**Crystals that contain titanium: density, mean nearest-neighbour distance and formation energy**

For 9 crystals that contain titanium, density, mean nearest-neighbour distance and formation energy were calculated with SevenNet-l3i5, using SevenNet. The table gives the results. The formula alone gives the mean atomic mass. It is not an output of the calculations.

```
crystal      structure  density (g/cm³)  mean nearest-neighbour distance (Å)  formation energy (eV/atom)  mean atomic mass (u)
TiMo3             Cmmm             8.71                                 2.72                       -0.08                    84
TiCr2Si6          C222             4.65                                 2.48                       -0.42                    36
TiTaNbC3            Pm             9.02                                 2.21                       -0.73                    60
HfTiSbP          P-6m2             8.08                                 2.60                       -0.97                    95
TiTaCN             R3m            10.03                                 2.17                       -1.13                    64
BaTiSe3           Amm2             5.27                                 2.67                       -1.46                    84
Ba3ZrTi2Se9       P4mm             5.23                                 2.73                       -1.49                    87
Ti4AlN5           R-3m             5.06                                 2.10                       -1.65                    29
Sr2TiRuO6         I4/m             5.64                                 2.11                       -2.47                    42
```

Sorting by mean nearest-neighbour distance brings out a trend. A larger mean nearest-neighbour distance generally means a higher mean atomic mass. TiMo3 and HfTiSbP go against this. TiMo3 has the larger mean nearest-neighbour distance (2.72 Å against 2.60 Å), yet its mean atomic mass is lower: 84 u against 95 u. 2.73 Å for Ba3ZrTi2Se9 is the largest mean nearest-neighbour distance listed. The smallest is 2.10 Å, for Ti4AlN5.